**Values of band gaps in crystals that contain silicon**

The following table gives calculated band gaps for 9 crystals that contain silicon. The calculations used LDA as implemented in VASP 6.6.1. A relaxation with PBEsol preceded these calculations and supplied the crystal structures. The column for mean atomic mass reflects only the formula of each crystal, not any calculated property.

| crystal | mean atomic mass (u) | band gap (eV) |
|---|---|---|
| ZrTa7Si8 (Pmmm) | 99 | 0.000 |
| Pd2Pt2Si3Ge (Pm) | 95 | 0.000 |
| SiGe2 (P3m1) | 58 | 0.341 |
| Si5Ge5SnC (Pm) | 53 | 0.000 |
| ZrTiSi3Ge (C2) | 49 | 0.000 |
| Hf2TiSiO8 (P2) | 47 | 2.591 |
| Si2Ge3SnN8 (Pm) | 36 | 2.239 |
| Si5GeN8 (Pm) | 23 | 3.976 |
| Si2N2O (Cmc2_1) | 20 | 4.867 |

Of the entries, 3 contain nitrogen. Their band gap averages 3.694 eV, against 0.489 eV for the others. On the whole, the band gap falls as the mean atomic mass rises, though the trend admits exceptions. One departure from the trend concerns SiGe2 and ZrTiSi3Ge. The mean atomic mass is 58 u for SiGe2 and 49 u for ZrTiSi3Ge, while the band gap is 0.341 eV and 0.000 eV respectively, so the band gap of SiGe2 is larger.